Listed below are 10 crystals that contain aluminium together with their Young's modulus, bulk modulus and mean nearest-neighbour distance. All values were calculated with PET-MAD-S 1.6+D3(BJ) using UPET.

```
crystal,Young's modulus (GPa),bulk modulus (GPa),mean nearest-neighbour distance (Å)
Al2TeSe (R3m),41.40,25.7,2.546
AlIn7As2P6 (C2),79.69,65.9,2.500
Al2Cu2SeS3 (C2),84.66,82.2,2.278
Al3In3As2P4 (Cm),91.76,70.2,2.427
Al2Ga2InAs5 (Cm),93.85,65.6,2.457
Al6SbAs4P (C222),98.18,67.6,2.439
AlGa3In2AsP5 (P1),103.39,73.6,2.393
AlGaInP3 (P3m1),104.80,76.1,2.382
Al2Ga3InN6 (P1),267.88,190.3,1.917
Al2SiO5 (P-1),318.59,183.5,1.714
```

The bulk modulus of Al2Ga3InN6, 190.3 GPa, is the highest value in the table. At the other end, 25.7 GPa is obtained for Al2TeSe. Crystals with a higher bulk modulus tend to have a smaller mean nearest-neighbour distance. This does not hold for every pair. AlIn7As2P6 has a higher bulk modulus than Al2Ga2InAs5 (65.9 GPa against 65.6 GPa), but a larger mean nearest-neighbour distance (2.500 Å against 2.457 Å).